This brief covers 9 point defects in crystals that contain silicon. Their outward shift of the neighbours, defect formation energy and maximum shift of a host atom, as listed in the table, were calculated with PET-OMat-S in UPET.

| crystal | crystal structure | defect | mean outward shift of neighbours (Å) | defect formation energy (eV) | max. shift of a host atom (Å) |
|---|---|---|---|---|---|
| WMoSi4 | C2/m | Mo-on-W antisite, cell of 36 atoms | -0.002 | -0.5 | 0.004 |
| ZrHf2TiSi8 | Pm | Ti-on-Hf antisite (site 2 of 2), cell of 24 atoms | -0.042 | 0.1 | 0.051 |
| MoSiGe | I4mm | Ge-on-Si antisite, cell of 27 atoms | 0.021 | 0.5 | 0.027 |
| Ni4SiGe | Pmn2_1 | Ni vacancy (site 2 of 4), cell of 23 atoms | -0.019 | 1.0 | 0.117 |
| Ni3PdSi2Ge2 | Pm | Si vacancy (6-fold site), cell of 31 atoms | 0.047 | 1.5 | 0.159 |
| Si5GeSnC5 | P3m1 | Ge-on-C antisite (site 2 of 5), cell of 36 atoms | 0.318 | 1.7 | 0.617 |
| Si7Ge2C | Cm | Ge vacancy (next to 2 Ge and 2 Si), cell of 29 atoms | -0.355 | 1.8 | 0.614 |
| TiTaSi4 | P2_1/m | Ti vacancy, cell of 23 atoms | -0.086 | 2.4 | 0.145 |
| Si5Sn | P3m1 | Si vacancy (site 2 of 5), cell of 23 atoms | -0.189 | 3.3 | 0.539 |

Of all entries, the defect formation energy is highest for the Si vacancy in Si5Sn, at 3.3 eV, and lowest for the Mo-on-W antisite in WMoSi4, at -0.5 eV. The table shows a tendency for maximum shift of a host atom and defect formation energy to increase together: where the maximum shift of a host atom is larger, the defect formation energy is mostly higher. The tendency does not hold for the Ge-on-C antisite in Si5GeSnC5 and the Ti vacancy in TiTaSi4. Although the Ge-on-C antisite in Si5GeSnC5 has a larger maximum shift of a host atom (0.617 Å, against 0.145 Å for the Ti vacancy in TiTaSi4), its defect formation energy of 1.7 eV is lower than the 2.4 eV of the Ti vacancy in TiTaSi4. Defect energies are stated for neutral defects, with atoms exchanged with the pure elements.